Crystals that contain indium: mean nearest-neighbour distance and density of states near the Fermi level

What follows are calculated mean nearest-neighbour distance and density of states near the Fermi level for 7 crystals that contain indium. I did the calculations in GPAW at the PBE level.

\begin{tabular}{lrr}
\hline
crystal & mean nearest-neighbour distance (Å) & DOS within 0.2 eV of the Fermi level (states/eV per atom) \\
\hline
InBAsP (R3m) & 2.2225 & 0.211 \\
In2PN (R3m) & 2.2919 & 0.124 \\
In3Cu4Sn (Pmm2) & 2.6565 & 0.330 \\
MnInCu2 (Heusler) & 2.6856 & 0.356 \\
BaScInSi2 (Cmmm) & 2.7850 & 0.506 \\
InCd2Ag4Pd (R-3m) & 2.8470 & 0.292 \\
BaIn4Si3 (P4/mmm) & 2.8670 & 0.469 \\
\hline
\end{tabular}

BaIn4Si3 comes out on top in mean nearest-neighbour distance at 2.8670 Å, while InBAsP sits at the bottom with 2.2225 Å. Where the density of states near the Fermi level is higher, the mean nearest-neighbour distance is mostly larger as well. One case that goes against this is MnInCu2 and InCd2Ag4Pd: MnInCu2 has the higher density of states near the Fermi level of the two (0.356 states/eV per atom against 0.292 states/eV per atom), yet its mean nearest-neighbour distance of 2.6856 Å is smaller than the 2.8470 Å of InCd2Ag4Pd.